## Table of density, formation energy and mean nearest-neighbour distance for crystals that contain boron

7 crystals that contain boron listed. Their density, formation energy and mean nearest-neighbour distance were calculated with PBE+D3(BJ), run in VASP. Mean atomic mass is not a calculated result. It follows from the formula.

| crystal | structure | density (g/cm³) | formation energy (eV/atom) | mean atomic mass (u) | mean nearest-neighbour distance (Å) |
|---|---|---|---|---|---|
| AlBAs2 | P-3m1 | 4.5 | 0.1958 | 46.91 | 2.173 |
| BSbAsN | R3m | 5.6 | 0.1365 | 55.37 | 2.160 |
| AlB2As3 | P-3m1 | 4.7 | 0.2240 | 45.56 | 2.084 |
| Al4B4AsP3N4 | P-6m2 | 2.7 | −0.3908 | 23.44 | 1.829 |
| AlB3N4 | P-43m | 3.4 | −1.0568 | 14.43 | 1.636 |
| BPO4 | I222 | 2.5 | −2.0323 | 17.63 | 1.518 |
| InB7N8 | Cmm2 | 3.2 | −0.7547 | 18.91 | 1.492 |

- Where the mean atomic mass is higher, the mean nearest-neighbour distance is mostly larger as well.
- Compare InB7N8 and AlB3N4. InB7N8 has the higher mean atomic mass, 18.91 u against 14.43 u. But its mean nearest-neighbour distance is smaller, 1.492 Å against 1.636 Å.
- The mean nearest-neighbour distance of AlBAs2 is the largest here, 2.173 Å. That of InB7N8 is the smallest, 1.492 Å.